## Project table of crystals of space group Pmm2 with cohesive energies

This table holds the cohesive energies for 6 crystals of space group Pmm2. None of it is measured: the numbers were computed with PBEsol, using VASP 6.6.1. The crystal structures were relaxed beforehand with r2SCAN, not with the method used for these values. Keep in mind that the mean atomic mass is fixed by the formula and is not an output of the calculations.

| crystal | mean atomic mass (u) | cohesive energy (eV/atom) |
|---|---|---|
| Al3InP4 | 40.0 | 4.2 |
| Al3InAs4 | 61.9 | 3.8 |
| MgCdSeS | 61.9 | 3.3 |
| BeCdTeSe | 82.0 | 3.2 |
| ZnCdSeS | 72.2 | 2.9 |
| ZnCdTeSe | 96.1 | 2.6 |

If you sort by cohesive energy, you will see the mean atomic mass fall as the cohesive energy rises for most of the crystals, though not for every one. An exception to watch for is BeCdTeSe. Its cohesive energy of 3.2 eV/atom is above the 2.9 eV/atom of ZnCdSeS, and still its mean atomic mass (82.0 u) is higher than that of ZnCdSeS (72.2 u). The cohesive energy ranges from 2.6 eV/atom for ZnCdTeSe up to 4.2 eV/atom for Al3InP4.